### Crystals that contain selenium: minimum direct gaps

This log entry collects the minimum direct gaps of 20 crystals that contain selenium, calculated at the r2SCAN level in GPAW. No relaxation was part of these runs. The structures had already been relaxed with r2SCAN+rVV10. The mean atomic mass is not a calculated result but follows directly from the formula.

```
crystal	structure	minimum direct gap (eV)	mean atomic mass (u)
Ni2P2Se3S3	R3	1.41	51.24
FePSe3	R-3	0.63	64.75
Sc2Ge2Se5	P-3m1	0.97	70.00
GeSn2Se3S3	Cm	0.90	71.46
Mo4TeSe3S4	Pm	1.27	73.05
GeSe	Pnma	1.03	75.80
Ge4TeSe3	P2_1/m	0.88	81.88
Ge2Sb2Se5	P-3m1	0.34	87.07
Ge2TeSe	P2_1/m	0.38	87.96
PtSnSe2S2	Pm	1.34	89.31
Ge4Te3Se	Pm	0.51	94.04
GaIn7TeSe7	P3m1	0.59	97.12
ZrHf2Se5S	P3m1	1.42	97.24
Ag2WSe4	I-42m	1.47	102.21
W4TeSe3S4	Pm	1.38	102.34
Ge2Bi2Se5	P-3m1	0.61	106.45
Sn2TeSe	Pmn2_1	0.97	111.00
Pb2SeS	P4/nmm	0.54	131.36
PbSe	P6_3mc	0.22	143.09
Pb2TeSe	Pmn2_1	0.72	155.24
```

Of all entries, Ag2WSe4 comes out with the largest minimum direct gap (1.47 eV) and PbSe with the smallest minimum direct gap (0.22 eV). Knowing the minimum direct gap of a crystal here says little about its mean atomic mass. Similar minimum direct gap does not mean similar mean atomic mass here. Ni2P2Se3S3 (1.41 eV) and ZrHf2Se5S (1.42 eV) reach 51.24 u and 97.24 u respectively.